I used VASP 6.6.1 with PBE to calculate the mean nearest-neighbour distance, ionisation energy and electron affinity of 8 films that contain lead. The table collects the results.

| crystal | crystal structure | film | mean nearest-neighbour distance (Å) | ionisation energy (eV) | electron affinity (eV) |
|---|---|---|---|---|---|
| Ba2PbO4(001) | I4/mmm | 6.7 Å | 2.38 | 3.74 | 2.299 |
| Pb3SeS2(110) | I4/mmm | 6.1 Å | 2.76 | 4.45 | 3.033 |
| PbS(001) | rock salt | 11.8 Å | 2.75 | 4.48 | 3.156 |
| Sn2Pb3SeS4(11-20) | R3m | 4.2 Å | 2.69 | 4.67 | 3.218 |
| Pb5Se2S3(100) | Imm2 | 8.6 Å | 2.78 | 4.66 | 3.326 |
| SnPb4Se5(11-20) | R-3m | 6.6 Å | 2.82 | 4.04 | 3.974 |
| Pb3TeSe2(100) | Immm | 6.7 Å | 3.03 | 4.44 | 4.424 |
| Cs2PbCl6(111) | Fm-3m | 12.5 Å | 2.83 | 6.96 | 5.425 |

The electron affinity ranges from 2.299 eV for Ba2PbO4(001) to 5.425 eV for Cs2PbCl6(111). As a rule, the electron affinity and the mean nearest-neighbour distance rise together in this table, though not in every case. The tendency does not hold for Sn2Pb3SeS4(11-20) and Pb3SeS2(110). The electron affinity of Sn2Pb3SeS4(11-20) is larger (3.218 eV against 3.033 eV), but its mean nearest-neighbour distance (2.69 Å) is smaller than that of Pb3SeS2(110) (2.76 Å).